For 12 films with (11-20) faces that contain nitrogen, we calculated the surface energy, mean nearest-neighbour distance and work function. The calculations used r2SCAN and were carried out in the unnamed code.

```
crystal         crystal structure    film  surface energy (J/m²)  mean nearest-neighbour distance (Å)  work function (eV)
Ti6NO2(11-20)               P-31m  10.2 Å                   2.75                                2.039                 3.5
Hf2AlN(11-20)            P6_3/mmc   7.9 Å                   2.16                                2.300                 3.3
TaMoCN(11-20)               P-6m2   7.2 Å                   1.32                                2.061                 3.7
HfTiCN(11-20)                 R3m   9.4 Å                   3.35                                2.087                 3.2
Nb2CN(11-20)                 R-3m   4.7 Å                   2.97                                2.141                 3.9
WMoN2(11-20)                 P3m1   4.4 Å                   1.41                                1.963                 3.6
Ti2AlN(11-20)            P6_3/mmc   4.5 Å                   2.35                                2.168                 3.7
ZrMoN2(11-20)               P-6m2   8.9 Å                   1.77                                2.113                 3.7
TaN(11-20)                WC type   4.4 Å                   3.55                                2.108                 4.3
NbMoN2(11-20)               P-6m2   5.8 Å                   2.42                                2.081                 4.3
ZrV2CN2(11-20)               P3m1   7.6 Å                   2.26                                1.961                 3.3
MoN(11-20)               P6_3/mmc   4.2 Å                   2.56                                2.069                 4.0
```

Hf2AlN(11-20) has the largest mean nearest-neighbour distance in the table. The smallest belongs to ZrV2CN2(11-20). The mean nearest-neighbour distance and the surface energy do not follow each other in any obvious way.